Minimum direct gap and ionisation energy in films with (001) faces from calculations

I calculated the minimum direct gap and ionisation energy of 6 films with (001) faces with PBE+rVV10L. The program used was VASP 6.6.1. The results are collected in the table. The crystal structures had been relaxed with PBEsol before these calculations.

| crystal | crystal structure | film | minimum direct gap (eV) | ionisation energy (eV) |
|---|---|---|---|---|
| CdS2(001) | Pa-3 | 15.7 Å | 1.468 | 5.0 |
| BaSe(001) | rock salt | 9.9 Å | 1.827 | 4.2 |
| Al2O3(001) | C2/m | 21.9 Å | 2.856 | 6.6 |
| SiO2(001) | P4_32_12 | 5.3 Å | 3.252 | 7.9 |
| MgZr2O5(001) | Cmcm | 5.2 Å | 3.716 | 5.4 |
| ZrGeO4(001) | I4_1/a | 5.3 Å | 3.787 | 7.4 |

The minimum direct gap and the ionisation energy seem to rise together. There may be exceptions to this. The trend does not hold for BaSe(001) and CdS2(001). BaSe(001) has a minimum direct gap of 1.827 eV, while CdS2(001) has 1.468 eV. However, BaSe(001) has an ionisation energy of 4.2 eV, which is lower than the 5.0 eV of CdS2(001). SiO2(001) has an ionisation energy of 7.9 eV. This is the highest ionisation energy in the table. BaSe(001) has the lowest ionisation energy, at 4.2 eV. MgZr2O5(001) has a minimum direct gap of 3.716 eV, and ZrGeO4(001) has 3.787 eV. These are nearly the same. Their values of ionisation energy, 5.4 eV and 7.4 eV, are clearly different.